**Crystals that contain cobalt: calculated elastic constant C33, maximum zone-centre phonon frequency without LO shift and elastic constant C13**

This table gives elastic constant C33, maximum zone-centre phonon frequency without LO shift and elastic constant C13 for 11 crystals that contain cobalt. The values are not measured. They were calculated with MEAM, using LAMMPS.

\begin{tabular}{lrrrr}
\hline
crystal & structure & C33 (GPa) & max. phonon at Γ, no LO shift (cm⁻¹) & C13 (GPa) \\
\hline
Co2Ni & CdI2 type & 336.00 & 268.3 & 139.30 \\
MnFe2Co2Ni7 & P-4m2 & 273.67 & 299.6 & 145.72 \\
MnFe6Co & P4/mmm & 234.06 & 285.3 & 151.27 \\
Co3Cu4 & R-3m & 278.35 & 230.9 & 135.78 \\
CoNi3 & R-3m & 364.47 & 307.6 & 127.55 \\
MnFeCo2 & P4/mmm & 240.86 & 283.3 & 174.86 \\
CoNi3 & I4/mmm & 272.68 & 317.9 & 155.86 \\
MnFe2Co & P4mm & 241.30 & 277.8 & 152.29 \\
Co3Pd & P-3m1 & 372.92 & 311.2 & 150.11 \\
Fe3Co2Ni & P4/mmm & 222.18 & 282.5 & 189.71 \\
Fe4CoNi2 & R-3m & 352.93 & 285.3 & 103.20 \\
\hline
\end{tabular}

Fe3Co2Ni has the highest elastic constant C13, 189.71 GPa. Fe4CoNi2 has the lowest, 103.20 GPa. When the crystals are compared by elastic constant C13, those with a higher elastic constant C13 mostly have a lower elastic constant C33. The tendency does not hold for Co3Pd and Co3Cu4. For Co3Pd, the elastic constant C13 is 150.11 GPa and the elastic constant C33 is 372.92 GPa. For Co3Cu4, they are 135.78 GPa and 278.35 GPa. So Co3Pd has the higher elastic constant C13 but the higher elastic constant C33.